### Computed band gaps, crystals that contain scandium

The band gaps shown here were calculated for 9 crystals that contain scandium with VASP 6.6.1 at the TPSS level. The crystal structures had been relaxed with PBE before these calculations. Unlike the other values, the mean atomic mass comes directly from the formula.

```
crystal    structure  band gap (eV)  mean atomic mass (u)
ScAl3O6        P-3m1          4.201                 22.19
ScTaO4          P2/c          4.139                 48.32
LaY2ScO6        P3m1          3.642                 45.77
ScGa3O6        P-3m1          2.259                 35.01
ScAlIn2N4       P4mm          0.521                 44.70
Sc5Al3N8        P2/m          0.517                 26.11
Sc4InN5         R-3m          0.516                 36.47
Y2ScAlN4        P4mm          0.275                 38.22
LiScZn2O4     P4/mmm          0.000                 30.83
```

The largest band gap belongs to ScAl3O6 with 4.201 eV, the smallest band gap to LiScZn2O4 with 0.000 eV. Mean atomic mass and band gap do not appear to be linked in any clear way here. The 5 crystals that contain oxygen have a mean band gap of 2.848 eV, the others one of 0.457 eV.